Outward shift of the neighbours, maximum gap near the Fermi level and maximum shift of a host atom in point defects in crystals that contain zinc

For 13 point defects in crystals that contain zinc I computed the outward shift of the neighbours, maximum gap near the Fermi level and maximum shift of a host atom using r2SCAN+rVV10 as implemented in the unnamed code. The values are collected below.

| crystal | crystal structure | defect | mean outward shift of neighbours (Å) | max. gap near the Fermi level (eV) | max. shift of a host atom (Å) |
|---|---|---|---|---|---|
| Zn3Hg2Se5 | R3m | Zn-on-Hg antisite (site 2 of 2), cell of 30 atoms | -0.17 | 0.40 | 0.27 |
| ZnHgSeS | P3m1 | Hg vacancy (next to 3 S and 1 Se), cell of 31 atoms | -0.26 | 0.80 | 0.30 |
| Mg2ZnCdO4 | P4/mmm | Cd-on-Zn antisite, cell of 32 atoms | 0.11 | 1.00 | 0.12 |
| ScZn3GaO6 | R3m | O vacancy (site 3 of 6), cell of 32 atoms | -0.14 | 1.22 | 0.28 |
| ScZn3AlO6 | R3m | O vacancy (site 6 of 6), cell of 32 atoms | -0.07 | 1.37 | 0.42 |
| ZnCdSeS | Pmm2 | Zn-on-Cd antisite, +0.75% biaxial strain in the (100) plane, cell of 32 atoms | -0.16 | 1.41 | 0.17 |
| Zn4SeS3 | P3m1 | S vacancy (site 3 of 3), cell of 31 atoms | -0.25 | 1.44 | 0.71 |
| Ba3Nb2ZnO9 | P-3m1 | O vacancy (next to 1 Nb and 1 Zn), cell of 29 atoms | -0.26 | 1.61 | 0.59 |
| MgZn2O3 | Cm | Zn-on-Mg antisite (site 2 of 2), cell of 36 atoms | 0.01 | 1.83 | 0.02 |
| ZnO | P4_2/mnm | O vacancy, +3% biaxial strain in the (001) plane, cell of 31 atoms | -0.15 | 1.91 | 0.24 |
| MgZn2Te3 | Imm2 | Te vacancy (next to 2 Mg and 2 Zn), cell of 29 atoms | -0.32 | 1.99 | 0.94 |
| Zn2SeS | P3m1 | S-on-Se antisite (site 2 of 2), cell of 32 atoms | -0.08 | 2.06 | 0.09 |
| ZnAlGaSe4 | I-4 | Ga-on-Al antisite, cell of 35 atoms | 0.02 | 2.45 | 0.03 |

The largest outward shift of the neighbours here belongs to the Cd-on-Zn antisite in Mg2ZnCdO4, at 0.11 Å. At the other end is the Te vacancy in MgZn2Te3, with -0.32 Å. Where the outward shift of the neighbours is larger, the maximum shift of a host atom tends to be smaller, with some exceptions. Compare the O vacancy in ScZn3AlO6 with the Zn-on-Cd antisite in ZnCdSeS: the first has the larger outward shift of the neighbours (-0.07 Å against -0.16 Å) and still the larger maximum shift of a host atom (0.42 Å against 0.17 Å).